# Comparing crystals of two elements by minimum optical phonon frequency and effective electron mass

Here are 14 crystals of two elements, each with its minimum optical phonon frequency and effective electron mass as calculated using PBE+D3(BJ) in the unnamed code.

| crystal | structure | min. optical phonon at Γ (cm⁻¹) | electron mass (mₑ) |
|---|---|---|---|
| PCl5 | P2_1/c | 11.01 | 1.473 |
| InS | P6_3mc | 14.01 | 0.137 |
| WSe2 | P6_3/mmc | 26.43 | 0.448 |
| ZnCl2 | R-3m | 120.17 | 0.374 |
| CaCl2 | R-3m | 164.08 | 0.937 |
| MgCl2 | R-3m | 155.71 | 0.380 |
| InS | C2/m | 52.95 | 0.272 |
| InS | P6_3/mmc | 20.85 | 0.140 |
| MoS2 | P6_3/mmc | 35.77 | 0.584 |
| MoSe2 | P6_3/mmc | 30.10 | 0.522 |
| V2O5 | Pmmn | 62.41 | 2.848 |
| AlS | P6_3mc | 19.15 | 0.574 |
| InSe | R3m | 38.42 | 0.064 |
| SiS2 | P2_1/c | 80.19 | 0.566 |

In this table, the effective electron mass does not rise or fall in any consistent way with the minimum optical phonon frequency.